# Calculated phonon-limited resistivity at 300 K, mean nearest-neighbour distance, density and density of states near the Fermi level across crystals of space group P6_3/mmc that contain molybdenum

Here are 6 crystals of space group P6_3/mmc that contain molybdenum with their phonon-limited resistivity at 300 K, mean nearest-neighbour distance, density and density of states near the Fermi level. None of these numbers were measured. They come from PBEsol calculations run in the unnamed plane-wave code.

| crystal | resistivity from phonons at 300 K (μΩ cm) | mean nearest-neighbour distance (Å) | density (g/cm³) | DOS within 0.2 eV of the Fermi level (states/eV per atom) |
|---|---|---|---|---|
| TiMoN2 | 70.9 | 2.1334 | 7.4 | 0.6 |
| Mo2GeC | 31.5 | 2.2572 | 8.8 | 0.6 |
| GaMo2C | 26.1 | 2.2606 | 8.7 | 0.6 |
| Ru3Mo | 19.0 | 2.6649 | 12.0 | 1.0 |
| Rh3Mo | 17.6 | 2.6684 | 12.2 | 0.8 |
| Ir3Mo | 13.7 | 2.6970 | 19.7 | 0.6 |

At the top for phonon-limited resistivity at 300 K stands TiMoN2, with 70.9 μΩ cm. At the bottom stands Ir3Mo, with 13.7 μΩ cm. The ranking by mean nearest-neighbour distance is the ranking by phonon-limited resistivity at 300 K turned upside down. There is no exception.